# Crystals with the wurtzite structure: band gaps

The table below lists band gaps for 9 crystals with the wurtzite structure. These are calculated values, obtained with PBEsol0 using VASP 6.6.1. For the structures themselves, a relaxation with PBEsol was done first, and these calculations start from it. The mean atomic mass column comes from the chemical formula alone, not from the calculations.

| crystal | mean atomic mass (u) | band gap (eV) |
|---|---|---|
| InAs | 94.87 | 0.97 |
| InN | 64.41 | 1.32 |
| GaSb | 95.74 | 1.44 |
| GaAs | 72.32 | 1.97 |
| InP | 72.90 | 2.09 |
| GaP | 50.35 | 2.82 |
| AlAs | 50.95 | 3.02 |
| ZnO | 40.69 | 3.11 |
| AlN | 20.49 | 6.22 |

If you compare band gaps and mean atomic masses, the crystals with the larger band gaps mostly have the lower mean atomic masses. InP goes against this. Its band gap is larger than that of InN (2.09 eV against 1.32 eV), yet its mean atomic mass is higher (72.90 u against 64.41 u). The series GaP 2.82 eV, GaAs 1.97 eV, GaSb 1.44 eV changes one element down a group, and the band gap decreases each time.